### Point defects in crystals that contain oxygen: maximum shift of a host atom, defect formation energy and maximum gap near the Fermi level

For 13 point defects in crystals that contain oxygen, the maximum shift of a host atom, defect formation energy and maximum gap near the Fermi level were calculated with r2SCAN using the unnamed code, and the results are given below.

| crystal | crystal structure | defect | max. shift of a host atom (Å) | defect formation energy (eV) | max. gap near the Fermi level (eV) |
|---|---|---|---|---|---|
| GaInCu2O4 | P-3m1 | Ga vacancy, cell of 31 atoms | 0.238 | 6.69 | 0.4 |
| In2Ge2O7 | Fd-3m | Cu interstitial, cell of 45 atoms | 0.323 | 4.48 | 0.5 |
| Hf2GeSnO8 | Immm | O vacancy (next to 1 Ge, 1 Hf and 1 Sn), cell of 35 atoms | 0.624 | 4.73 | 1.7 |
| K2TaNbO6 | P4/mmm | O vacancy (next to 1 Nb and 1 Ta), cell of 29 atoms | 0.098 | 6.20 | 2.2 |
| ZnCO3 | R-3c | C interstitial, cell of 41 atoms | 0.737 | 4.91 | 2.4 |
| ScAlBi2O6 | R3 | Li interstitial, cell of 41 atoms | 0.515 | 1.36 | 3.1 |
| MgZnO2 | R-3m | Zn vacancy, cell of 31 atoms | 0.137 | 5.42 | 3.2 |
| MgGa2O4 | Imma | Ga-on-Mg antisite, cell of 28 atoms | 0.063 | 3.95 | 3.2 |
| Mg2ZnO3 | P-3m1 | Zn-on-Mg antisite, cell of 24 atoms | 0.025 | 2.86 | 3.4 |
| MgZnSiO4 | Imma | O interstitial, cell of 29 atoms | 1.116 | 1.67 | 3.8 |
| Li3AsO4 | Pmn2_1 | O vacancy (site 3 of 3), cell of 31 atoms | 0.305 | 3.44 | 4.2 |
| ScAlO3 | R3c | Al vacancy, cell of 39 atoms | 0.377 | 12.91 | 4.2 |
| HfO2 | P2_1/c | O interstitial, cell of 25 atoms | 0.679 | 7.43 | 4.3 |

The maximum shift of a host atom does not follow the maximum gap near the Fermi level in any clear way for these crystals.

Each defect is neutral, and its energy is calculated for atoms exchanged with the pure elements.